# Calculated distance to the site's neighbours and change in volume per atom of gallium-doped crystals

This table holds calculated distance to the site's neighbours and change in volume per atom for 12 gallium-doped crystals. The calculations used r2SCAN and were run in the unnamed plane-wave code.

| crystal | crystal structure | defect | mean distance to neighbours (Å) | change in volume (%) |
|---|---|---|---|---|
| In | I4/mmm | Ga-doped, cell of 32 atoms | 3.2818 | -0.907 |
| PbCl2 | Pnma | Ga-doped, cell of 24 atoms | 2.9144 | -0.370 |
| Au | I4/mmm | Ga-doped, cell of 36 atoms | 2.8853 | -0.237 |
| CoPtSiGe | Pmc2_1 | Ga-doped, cell of 32 atoms | 2.6404 | 1.938 |
| Fe3Ge | Cu3Au type | Ga-doped, cell of 32 atoms | 2.5869 | -0.439 |
| Cu | fcc | Ga-doped, cell of 27 atoms | 2.5513 | 0.814 |
| ZnBe6Ni | R-3m | Ga-doped, cell of 32 atoms | 2.5285 | 3.217 |
| NiSi2 | fluorite | Ga-doped, cell of 24 atoms | 2.4882 | 4.422 |
| Ni3Pb2S2 | R-3m | Ga-doped, cell of 28 atoms | 2.3607 | 2.255 |
| Si2Ge3C | P3m1 | Ga-doped, cell of 54 atoms | 2.3315 | 0.036 |
| PbO2 | Pnma | Ga-doped, cell of 24 atoms | 2.1917 | -1.515 |
| MgZn2O3 | P3m1 | Ga-doped, cell of 48 atoms | 1.8823 | 0.598 |

For Ga-doped NiSi2 the change in volume per atom is 4.422 %, the largest value here. For Ga-doped PbO2 it is -1.515 %, the smallest value. The distance to the site's neighbours does not follow the change in volume per atom in any clear way in these data.